Below are maximum gap near the Fermi level and maximum atomic spin moment for 10 point defects in crystals that contain phosphorus, as obtained from calculations with r2SCAN in the unnamed plane-wave code. Prior to these calculations, all structures had been relaxed with PBEsol.

| crystal | crystal structure | defect | max. gap near the Fermi level (eV) | max. spin moment of an atom (μB) |
|---|---|---|---|---|
| GaIn3P4 | Amm2 | Fe-doped, cell of 32 atoms | 0.2 | 3.40 |
| RuP4 | P-1 | Ru-on-P antisite (site 1 of 6), cell of 30 atoms | 0.5 | 0.47 |
| Al3InAs3P | Pm | P interstitial, cell of 33 atoms | 0.7 | 0.14 |
| Li3P | P6_3/mmc | Si-doped, +2% biaxial strain in the (0001) plane, cell of 72 atoms | 0.8 | 0.19 |
| K4ZnP2 | R-3m | Ag-doped, +3% biaxial strain in the (0001) plane, cell of 28 atoms | 1.0 | 0.17 |
| Al4As3P | Amm2 | Al vacancy (next to 4 As), cell of 63 atoms | 1.1 | 0.25 |
| Al4Ga4As5P3 | Pm | Al vacancy (site 4 of 4), cell of 31 atoms | 1.2 | 0.24 |
| AlGaInP3 | C2 | In vacancy (site 2 of 2), cell of 35 atoms | 1.5 | 0.20 |
| Na4TiP2O9 | Cmme | Mg-doped, cell of 32 atoms | 3.8 | 0.43 |
| AlPO4 | I-4 | Al vacancy, −1% biaxial strain in the (001) plane, cell of 29 atoms | 4.7 | 0.45 |

Sorting the entries by maximum gap near the Fermi level does not produce any clear trend in maximum atomic spin moment.